**The minimum direct gap, effective hole mass and formation energy of crystals that contain caesium**

This section treats 8 crystals that contain caesium. The table gives their minimum direct gap, effective hole mass and formation energy, each computed with PBEsol in VASP.

\begin{tabular}{lrrr}
\hline
crystal & minimum direct gap (eV) & hole mass (mₑ) & formation energy (eV/atom) \\
\hline
CsN3 (P4/mmm) & 3.875 & 2.04 & -0.25 \\
Cs2Pb2Br3Cl3 (Pmmm) & 1.485 & 0.16 & -1.47 \\
CsInS3 (P2\_1/c) & 2.053 & 1.86 & -0.75 \\
Cs2IBr (P4/mmm) & 3.989 & 0.74 & -1.79 \\
Cs2LiInBr6 (P4/mmm) & 0.611 & 1.30 & -1.48 \\
Cs3RbLi2In2Br12 (R3m) & 2.171 & 1.15 & -1.54 \\
Cs2S3N2O3 (Pm) & 1.320 & 2.89 & -0.57 \\
Cs2LiInCl6 (P4/mmm) & 1.269 & 1.74 & -1.65 \\
\hline
\end{tabular}

Among these crystals, Cs2S3N2O3 has the largest effective hole mass, 2.89 mₑ, and Cs2Pb2Br3Cl3 the smallest, 0.16 mₑ. The table shows a general tendency for the formation energy to rise as the effective hole mass rises. Cs2LiInCl6 and Cs2Pb2Br3Cl3 depart from the trend. With an effective hole mass of 1.74 mₑ, Cs2LiInCl6 exceeds Cs2Pb2Br3Cl3 (0.16 mₑ), yet the formation energy of Cs2LiInCl6, -1.65 eV/atom, is lower than that of Cs2Pb2Br3Cl3, -1.47 eV/atom. Averaged over the 4 crystals that contain bromine, the effective hole mass is 0.84 mₑ. For the rest of the table it is 2.13 mₑ.